# Calculated transverse speed of sound, density and Poisson's ratio of crystals that contain nickel

Listed below are 9 crystals that contain nickel with their transverse speed of sound, density and Poisson's ratio, calculated in SevenNet at the SevenNet-l3i5 level.

\begin{tabular}{lrrr}
\hline
crystal & transverse speed of sound (km/s) & density (g/cm³) & Poisson's ratio \\
\hline
Co2Ni2RuSi10 (R3m) & 2.345 & 5.103 & 0.42 \\
MgNi2Si (P6\_3/mmc) & 3.256 & 5.279 & 0.29 \\
FeCoNi2B4 (Pm) & 3.441 & 7.119 & 0.35 \\
Al2Ni9Ge (P4/mmm) & 3.045 & 8.029 & 0.33 \\
MnCoNi6 (Pmm2) & 2.969 & 8.831 & 0.31 \\
Cr3NiPb4 (P-3m1) & 1.334 & 9.396 & 0.37 \\
Hf3CoNiSi3 (Cmc2\_1) & 2.611 & 10.034 & 0.33 \\
Hf2NiPt5Si8 (Pm) & 1.302 & 10.586 & 0.45 \\
Ni3Os (I4/mmm) & 2.798 & 13.050 & 0.36 \\
\hline
\end{tabular}

Across the table, the transverse speed of sound mostly decreases as the Poisson's ratio increases. Compared with MnCoNi6, FeCoNi2B4 has a higher Poisson's ratio (0.35 against 0.31) but a transverse speed of sound that is higher (3.441 km/s against 2.969 km/s). This pair runs against the tendency. Of all entries, FeCoNi2B4 has the highest transverse speed of sound (3.441 km/s) and Hf2NiPt5Si8 the lowest transverse speed of sound (1.302 km/s).